We calculate the mean nearest-neighbour distance and density of 8 crystals that contain cobalt. We use MACE-MPA-0 and run the calculations in MACE 0.3.16. The table below shows the results. The column of mean atomic mass needs no calculation. The formula determines it.

| crystal | mean atomic mass (u) | mean nearest-neighbour distance (Å) | density (g/cm³) |
|---|---|---|---|
| FeCo4 (I4/mmm) | 58 | 2.472 | 8.635 |
| Mn3Co4WP4 (Pm) | 59 | 2.251 | 8.582 |
| Co3Ni2 (C2/m) | 59 | 2.479 | 8.918 |
| Al5CoIr (Cm) | 55 | 2.533 | 6.429 |
| CoSi (zinc blende) | 44 | 2.222 | 4.278 |
| Fe3CoNi4Pd4 (Pmm2) | 74 | 2.599 | 9.513 |
| CoCu (NiAs type) | 61 | 2.498 | 8.895 |
| Co4NiCuS8 (F-43m) | 44 | 2.227 | 4.883 |

As a rule, a higher density comes with a larger mean nearest-neighbour distance. The rule is a tendency, not a law. Al5CoIr has a density of 6.429 g/cm³ and a mean nearest-neighbour distance of 2.533 Å. FeCo4 has a higher density, 8.635 g/cm³. Its mean nearest-neighbour distance, 2.472 Å, is nonetheless smaller. This pair goes against the trend. Fe3CoNi4Pd4 has the largest mean nearest-neighbour distance in the table, at 2.599 Å. CoSi has the smallest, at 2.222 Å.